Table of density and volume per atom for crystals of space group P-3m1 that contain bromine

Values of density and volume per atom for 13 crystals of space group P-3m1 that contain bromine follow. They were calculated with PBE in VASP. The formula alone gives the mean atomic mass. It is not a calculated result.

| crystal | density (g/cm³) | mean atomic mass (u) | volume per atom (Å³) |
|---|---|---|---|
| Si4Br3 | 2.53 | 50 | 33.0 |
| Si2Br3 | 2.81 | 59 | 35.0 |
| RbBr | 3.17 | 83 | 43.3 |
| Mg2Br3 | 3.27 | 58 | 29.2 |
| Li2Br3 | 3.51 | 51 | 24.0 |
| LiGeBr2 | 3.87 | 60 | 25.6 |
| Ge2Br3 | 4.06 | 77 | 31.5 |
| Zn2Br3 | 4.43 | 74 | 27.8 |
| Zn3Br2 | 4.71 | 71 | 25.1 |
| Sn2H3Br | 5.20 | 53 | 17.1 |
| HfBBr2 | 6.18 | 87 | 23.4 |
| WBr2F2 | 6.55 | 76 | 19.3 |
| Au3Br2 | 10.74 | 150 | 23.2 |

The volume per atom ranges from 17.1 Å³ for Sn2H3Br to 43.3 Å³ for RbBr. A higher density tends to go with a smaller volume per atom, with some exceptions. Compared with Li2Br3, Zn2Br3 has the higher density (4.43 g/cm³ against 3.51 g/cm³), yet its volume per atom of 27.8 Å³ is larger than the 24.0 Å³ of Li2Br3. Zn2Br3 has the larger volume per atom yet is denser than Li2Br3, because its atoms are heavier on average: 74 u against 51 u. Another exception: RbBr exceeds Si4Br3 in density (3.17 g/cm³ against 2.53 g/cm³), while its volume per atom of 43.3 Å³ is larger than the 33.0 Å³ of Si4Br3. RbBr is denser than Si4Br3 even with more room per atom. The reason is the heavier atoms of RbBr, with a mean mass of 83 u compared with 50 u.